Crystals of space group I4/mmm, mean nearest-neighbour distance, formation energy and maximum atomic spin moment

The table below gives mean nearest-neighbour distance, formation energy and maximum atomic spin moment for 6 crystals of space group I4/mmm, all calculated with LDA using the unnamed code.

\begin{tabular}{lrrr}
\hline
crystal & mean nearest-neighbour distance (Å) & formation energy (eV/atom) & max. spin moment of an atom (μB) \\
\hline
Cr2Pd5Pt & 2.6850 & -0.05 & 2.5 \\
AlFe7 & 2.3735 & -0.11 & 2.2 \\
CoPt2 & 2.5741 & -0.07 & 1.9 \\
NiPt2 & 2.5612 & -0.06 & 0.5 \\
Sr2Cu3Cl2O4 & 2.2142 & -1.75 & 0.3 \\
Ca2Cu3Cl2O4 & 2.1606 & -1.72 & 0.3 \\
\hline
\end{tabular}

Mean nearest-neighbour distance ranges from 2.1606 Å for Ca2Cu3Cl2O4 up to 2.6850 Å for Cr2Pd5Pt. I see a general tendency for a higher formation energy to go with a larger mean nearest-neighbour distance. One case against the trend: for NiPt2 the formation energy is -0.06 eV/atom and the mean nearest-neighbour distance is 2.5612 Å, for CoPt2 the formation energy is -0.07 eV/atom and the mean nearest-neighbour distance is 2.5741 Å. The higher formation energy here comes with the smaller mean nearest-neighbour distance.